## Table of band gap, effective hole mass and effective electron mass for crystals that contain arsenic

Calculations with r2SCAN in GPAW provided the band gap, effective hole mass and effective electron mass of the 16 crystals that contain arsenic listed here. The crystal structures were relaxed beforehand with PBE. Whether every crystal listed here can be synthesized is not established by these calculations. Some are known only as hypothetical structures.

```
crystal            band gap (eV)  hole mass (mₑ)  electron mass (mₑ)
AlGaSbAs (P3m1)            0.605            0.15               0.128
Al8Sb3As5 (Cm)             1.127            0.24               0.131
Al6AsP5 (P31m)             2.263            0.43               0.322
Al6As5P (P31m)             2.143            0.34               0.315
PbSbAsO6 (P312)            2.419            0.66               0.377
Al4AsP3 (P-43m)            1.640            0.33               0.302
AlGa7As8 (Cm)              0.762            0.11               0.044
AlGa5As2P4 (P3m1)          0.732            0.21               0.243
Ga7InAs3P5 (Cm)            1.268            0.18               0.081
Al2GaBAs4 (Pm)             0.701            0.23               0.196
Al3AsP2 (Pmm2)             1.629            0.43               0.306
AlGaInAs3 (P3m1)           0.444            0.11               0.045
AlGa2As2P (P3m1)           1.237            0.19               0.101
B3SbAsP (P3m1)             0.661            0.25               0.317
Al2GaSb2As (P3m1)          0.467            0.14               0.073
Al8AsP7 (Pmm2)             1.802            0.35               0.316
```

Among these crystals, the effective electron mass is largest for PbSbAsO6, at 0.377 mₑ, and smallest for AlGa7As8, at 0.044 mₑ. Crystals with a larger effective hole mass mostly have a larger effective electron mass as well.

The tendency fails for Al3AsP2 and B3SbAsP. Although Al3AsP2 has the larger effective hole mass, 0.43 mₑ against 0.25 mₑ, its effective electron mass of 0.306 mₑ is smaller than the 0.317 mₑ of B3SbAsP. The comparison of Al8Sb3As5 with AlGa5As2P4 likewise departs from the trend: with a larger effective hole mass of 0.24 mₑ against 0.21 mₑ, Al8Sb3As5 still has a smaller effective electron mass, 0.131 mₑ compared with 0.243 mₑ. Crystals that contain gallium, 8 in this table, reach a mean effective electron mass of 0.114 mₑ. The remaining crystals have a mean of 0.298 mₑ.